The following table gives mean nearest-neighbour distance and work function for 10 films with (010) faces. Each value is a calculated one. The method is r2SCAN, and the program is VASP.

| crystal | crystal structure | film | mean nearest-neighbour distance (Å) | work function (eV) |
|---|---|---|---|---|
| Hf4CN3(010) | C2/m | 8.0 Å | 2.17 | 3.37 |
| Hf4CN(010) | Cmmm | 11.3 Å | 2.22 | 3.50 |
| TaNbC2(010) | C2/m | 4.7 Å | 2.17 | 4.04 |
| TiNbAl6(010) | C2/m | 5.7 Å | 2.68 | 4.42 |
| TiPdSi2(010) | P2_1/m | 7.0 Å | 2.42 | 4.56 |
| HfPtSi(010) | Pnma | 5.9 Å | 2.51 | 4.61 |
| TaNbAsP(010) | Pc | 4.8 Å | 2.52 | 4.64 |
| TaNbP2(010) | Imm2 | 6.7 Å | 2.44 | 4.85 |
| Ag2PdO2(010) | Immm | 6.8 Å | 2.14 | 4.95 |
| PtSi(010) | Pnma | 3.6 Å | 2.43 | 5.13 |

We find no clear link between the work function and the mean nearest-neighbour distance here. A mean work function of 3.64 eV holds for the 3 crystals that contain carbon. The other crystals have a mean work function of 4.74 eV. The work function ranges from 3.37 eV for Hf4CN3(010) to 5.13 eV for PtSi(010).